### Films with (11-20) faces: density of states near the Fermi level, maximum atomic spin moment and work function

We run the unnamed code with PBEsol on 7 films with (11-20) faces and report their calculated density of states near the Fermi level, maximum atomic spin moment and work function in the table.

| crystal | crystal structure | film | DOS within 0.2 eV of the Fermi level (states/eV per atom) | max. spin moment of an atom (μB) | work function (eV) |
|---|---|---|---|---|---|
| CoCu2Ag(11-20) | P3m1 | 7.8 Å | 0.7 | 1.77 | 4.45 |
| TaCo2Cu(11-20) | P3m1 | 8.0 Å | 1.2 | 1.57 | 4.46 |
| FeCoNi(11-20) | P3m1 | 3.7 Å | 1.3 | 2.85 | 4.47 |
| Co3Ru4(11-20) | R-3m | 3.9 Å | 1.7 | 1.51 | 4.45 |
| Cr2Te3(11-20) | R-3 | 6.8 Å | 0.4 | 3.08 | 4.91 |
| MnCoSn(11-20) | P6_3/mmc | 8.6 Å | 0.8 | 3.25 | 4.61 |
| CoW(11-20) | WC type | 6.7 Å | 1.5 | 0.75 | 4.26 |

Crystals with a larger maximum atomic spin moment mostly have a lower density of states near the Fermi level. An exception is FeCoNi(11-20), whose maximum atomic spin moment of 2.85 μB is larger than that of CoCu2Ag(11-20) (1.77 μB), while its density of states near the Fermi level, 1.3 states/eV per atom, is higher than that of CoCu2Ag(11-20), 0.7 states/eV per atom. At 1.7 states/eV per atom, the density of states near the Fermi level of Co3Ru4(11-20) exceeds that of every other crystal here, and at 0.4 states/eV per atom, the density of states near the Fermi level of Cr2Te3(11-20) falls below all the rest.